The table lists the reflectance at 589 nm, Fermi velocity and density of states near the Fermi level of 6 crystals of two elements. All values were calculated with PBEsol in Elk 10.4.9. The geometries come from an earlier relaxation with r2SCAN.

| crystal | reflectance at 589 nm (%) | mean Fermi velocity (×10⁵ m/s) | DOS within 0.2 eV of the Fermi level (states/eV per atom) |
|---|---|---|---|
| VPt (CsCl type) | 54 | 2.96 | 1.820 |
| NbPt (CsCl type) | 67 | 4.46 | 1.513 |
| TiPt (CsCl type) | 33 | 4.00 | 1.385 |
| TaPt (CsCl type) | 80 | 4.48 | 1.358 |
| InTe (rock salt) | 59 | 9.62 | 0.487 |
| ZnS (rock salt) | 31 | 3.58 | 0.247 |

There is a trend between the reflectance at 589 nm and the Fermi velocity. Crystals with a higher reflectance at 589 nm mostly show a higher Fermi velocity. An exception is VPt. Its reflectance at 589 nm of 54 % is higher than the 33 % of TiPt. Its Fermi velocity of 2.96 ×10⁵ m/s is lower than the 4.00 ×10⁵ m/s of TiPt. TaPt has the highest reflectance at 589 nm in the table, 80 %. ZnS has the lowest, 31 %.